For 7 crystals that contain sulfur I have put together the band gap and effective electron mass below. None of these numbers are measured. They come from PBE calculations run in GPAW. The structures were not relaxed with the same method. That step had been done with PBEsol beforehand. I should add that the mean atomic mass was not calculated in the runs. You get it from the formula alone.

| crystal | structure | mean atomic mass (u) | band gap (eV) | electron mass (mₑ) |
|---|---|---|---|---|
| Pb6TeS5 | P3m1 | 128 | 0.700 | 0.279 |
| Mg3ZnSeS3 | Pmm2 | 39 | 2.668 | 0.227 |
| GeSeS | I2_12_12_1 | 61 | 1.679 | 0.519 |
| MgHgS2 | P-4m2 | 72 | 1.149 | 0.150 |
| Mg3Zn3Se5S | P3m1 | 58 | 1.821 | 0.168 |
| Bi2SeS2 | Pnma | 112 | 1.012 | 0.299 |
| NaS | P6_3/mmc | 28 | 1.299 | 0.505 |

Mg3ZnSeS3 has the largest band gap in the table, at 2.668 eV. The smallest band gap belongs to Pb6TeS5, at 0.700 eV. On the whole, the mean atomic mass goes down as the band gap goes up: where the band gap is larger, the mean atomic mass is mostly lower. An example that does not fit is Mg3Zn3Se5S, whose band gap of 1.821 eV is larger than the 1.299 eV of NaS, while its mean atomic mass, at 58 u, is higher than the 28 u of NaS. Averaged over the 4 crystals that contain selenium, the band gap is 1.795 eV. For the remaining crystals the mean is 1.049 eV.

Keep in mind that PBE tends to give band gaps smaller than the measured values.